# Crystals that contain gallium: elastic constant C33, volume per atom and band gap

Here we look at 9 crystals that contain gallium. For each one, the elastic constant C33, volume per atom and band gap were calculated with WC, using SIESTA.

```
crystal	C33 (GPa)	volume per atom (Å³)	band gap (eV)
GaCuTe2 (I-42d)	78.7	27.6	0.30
Ga3CuP2Se2 (P-4m2)	111.3	21.3	0.42
GaSb (wurtzite)	107.0	29.0	0.00
Sc2GaN3 (I4/mmm)	361.1	10.8	0.35
TiGa (P4/mmm)	193.1	15.3	0.00
GaAlSb2 (P3m1)	111.4	29.4	0.15
AlGaBi2 (P3m1)	86.7	32.5	0.00
SrGaCuP2 (I-4m2)	115.2	18.8	0.00
GaAgTe2 (I-42d)	61.3	30.2	0.24
```

Of the crystals in the table, Sc2GaN3 has the highest elastic constant C33, at 361.1 GPa, and GaAgTe2 has the lowest, at 61.3 GPa. Broadly speaking, where the volume per atom is larger, the elastic constant C33 is lower. Not every pair follows this. The elastic constant C33 of GaAlSb2 (111.4 GPa) is higher than that of GaCuTe2 (78.7 GPa), even though GaAlSb2 has a larger volume per atom, 29.4 Å³ against 27.6 Å³.